**Calculated band gaps of crystals of four elements**

Calculations with HSE06 in VASP yield the band gaps of the 9 crystals of four elements in the table. The crystal structures had been relaxed beforehand with PBEsol. No calculation is needed for the mean atomic mass, which follows from the formula.

| crystal | mean atomic mass (u) | band gap (eV) |
|---|---|---|
| Hf4Zn3SnO12 (Im-3) | 61.04 | 4.8 |
| Li2La2Ti3O10 (I4/mmm) | 35.02 | 3.6 |
| Sr2HfTiO6 (P4/mbm) | 49.76 | 3.4 |
| NbCu3Se3S (R3m) | 69.06 | 2.2 |
| V2WMoO10 (P-4) | 38.69 | 2.1 |
| AlGa2InP4 (Pm) | 50.64 | 2.0 |
| RbKPb2I6 (P4/mmm) | 130.04 | 1.8 |
| Ge3Sn2Se2S3 (Cm) | 70.94 | 0.7 |
| CsRbSnI6 (I-4m2) | 122.05 | 0.7 |

Where the mean atomic mass is higher, the band gap is mostly smaller. The tendency does not hold for Hf4Zn3SnO12 and V2WMoO10: the mean atomic mass of Hf4Zn3SnO12 is higher (61.04 u against 38.69 u), but its band gap, 4.8 eV, is larger than that of V2WMoO10, 2.1 eV.